The table below lists the band gap, surface energy and electron affinity of 8 films that contain sulfur. All values were calculated with PBEsol in VASP.

\begin{tabular}{lrrrrr}
\hline
crystal & crystal structure & film & band gap (eV) & surface energy (J/m²) & electron affinity (eV) \\
\hline
Al6SeC3S2(10-10) & P31m & 15.5 Å & 1.5 & 1.127 & 3.3 \\
PtS(101) & P4\_2/mmc & 9.0 Å & 0.3 & 0.954 & 5.1 \\
Na2In3AgS6(010) & C2/m & 5.7 Å & 0.6 & 0.614 & 3.5 \\
SnS2(110) & I-42d & 10.2 Å & 1.5 & 0.592 & 5.0 \\
SrSnS3(010) & Pnma & 5.8 Å & 1.6 & 0.544 & 4.5 \\
NaLiS2(010) & C2/m & 11.4 Å & 1.1 & 0.457 & 3.7 \\
NaS(10-10) & P-62m & 4.4 Å & 1.1 & 0.431 & 2.3 \\
Ge5Te4S(010) & Cm & 8.2 Å & 0.6 & 0.320 & 4.1 \\
\hline
\end{tabular}

We see no clear trend connecting the band gap to the electron affinity here. The band gap is largest for SrSnS3(010) (1.6 eV) and smallest for PtS(101) (0.3 eV).